### Exercise: comparing formation energy, minimum direct gap and transverse speed of sound across crystals of two elements

The table below lists the formation energy, minimum direct gap and transverse speed of sound of 19 crystals of two elements, all calculated with LAK in VASP.

```
crystal    structure  formation energy (eV/atom)  minimum direct gap (eV)  transverse speed of sound (km/s)
NaCl       rock salt                       -2.18                      6.2                              3.15
HfO2        fluorite                       -3.85                      4.5                              3.34
AlP      zinc blende                       -0.76                      4.4                              4.94
ZrO2        fluorite                       -3.76                      4.3                              4.26
GaN        rock salt                       -0.17                      3.4                              3.99
GaP      zinc blende                       -0.58                      2.6                              3.75
GaN      zinc blende                       -0.69                      2.3                              3.88
Mg3As2         P-3m1                       -0.62                      2.1                              2.59
AlSb     zinc blende                       -0.25                      1.9                              2.90
SnC7           P-43m                        1.41                      1.8                              6.24
Mg3Sb2         P-3m1                       -0.32                      1.7                              1.97
ScN        rock salt                       -2.11                      1.5                              6.37
InP         wurtzite                       -0.47                      1.4                              2.53
InP      zinc blende                       -0.47                      1.3                              2.83
InN        rock salt                        0.04                      1.3                              3.44
SiSn     zinc blende                        0.19                      1.1                              3.18
GaAs     zinc blende                       -0.49                      1.0                              3.06
FeSi           P2_13                        0.03                      0.6                              5.14
GeTe       rock salt                        0.11                      0.2                              2.57
```

There is no obvious tendency linking minimum direct gap and transverse speed of sound among these crystals. A simple case is GaN (zinc blende) 3.88 km/s, GaP 3.75 km/s, GaAs 3.06 km/s. Moving down the group, the transverse speed of sound decreases at every step.